Calculated maximum gap near the Fermi level and maximum atomic spin moment for a set of point defects in crystals that contain magnesium

The table below lists the maximum gap near the Fermi level and maximum atomic spin moment of 7 point defects in crystals that contain magnesium, calculated with PBE+D3 in GPAW 26.7.0. The atomic positions and cell shapes had already been relaxed with PBE, not with the method used for these calculations.

\begin{tabular}{lrrrr}
\hline
crystal & crystal structure & defect & max. gap near the Fermi level (eV) & max. spin moment of an atom (μB) \\
\hline
MgCd2Te2S & I-4m2 & Te-on-Cd antisite, cell of 30 atoms & 0.2 & 0.476 \\
MgZnSiGeO6 & R3 & Ge vacancy, cell of 39 atoms & 2.8 & 0.331 \\
MgF2 & P4\_2/mnm & Mg vacancy, +1.5\% biaxial strain in the (001) plane, cell of 23 atoms & 7.1 & 0.292 \\
MgGa2O4 & spinel & Ga vacancy, cell of 27 atoms & 2.5 & 0.275 \\
MgZnO2 & P3m1 & Ag-doped, cell of 36 atoms & 1.3 & 0.273 \\
MgZnCdO3 & P3m1 & Zn vacancy, cell of 23 atoms & 0.8 & 0.236 \\
MgZnGa4O8 & F-43m & Zn-on-Ga antisite, cell of 28 atoms & 2.1 & 0.115 \\
\hline
\end{tabular}

The Zn-on-Ga antisite in MgZnGa4O8 and the Te-on-Cd antisite in MgCd2Te2S mark the lower and upper limits of the maximum atomic spin moment, with 0.115 μB and 0.476 μB respectively. No clear relation between maximum gap near the Fermi level and maximum atomic spin moment shows up in this table.